### Table of mean nearest-neighbour distance, degree of spin polarisation near the Fermi level and net spin moment per atom for crystals of space group P-3m1

Below are the mean nearest-neighbour distance, degree of spin polarisation near the Fermi level and net spin moment per atom of 8 crystals of space group P-3m1. They were calculated, not measured. The method was rev-vdW-DF2, and the program was VASP.

\begin{tabular}{lrrr}
\hline
crystal & mean nearest-neighbour distance (Å) & degree of spin polarisation (\%) & net moment per atom (μB) \\
\hline
Ni2Ge2O5 & 1.955 & 28.80 & 0.3 \\
VPtSe2S2 & 2.463 & 72.20 & 0.2 \\
Mn2Ge2O5 & 2.040 & 68.14 & 0.6 \\
FeBr2 & 2.602 & 100.00 & 1.3 \\
VSn2S6 & 2.519 & 84.34 & 0.1 \\
Fe2Ge2O5 & 1.992 & 36.05 & 0.8 \\
Co3Ni2Pd & 2.465 & 70.27 & 1.1 \\
V2Ge2Te5 & 2.822 & 95.22 & 0.5 \\
\hline
\end{tabular}

- Crystals with a higher degree of spin polarisation near the Fermi level mostly have a larger mean nearest-neighbour distance as well.
- Compare VPtSe2S2 with Co3Ni2Pd. VPtSe2S2 has the higher degree of spin polarisation near the Fermi level of the two, 72.20 % against 70.27 %. Its mean nearest-neighbour distance is still smaller, 2.463 Å against 2.465 Å. This pair is an exception.
- Sorted by mean nearest-neighbour distance, the table starts with Ni2Ge2O5 at 1.955 Å. It ends with V2Ge2Te5 at 2.822 Å.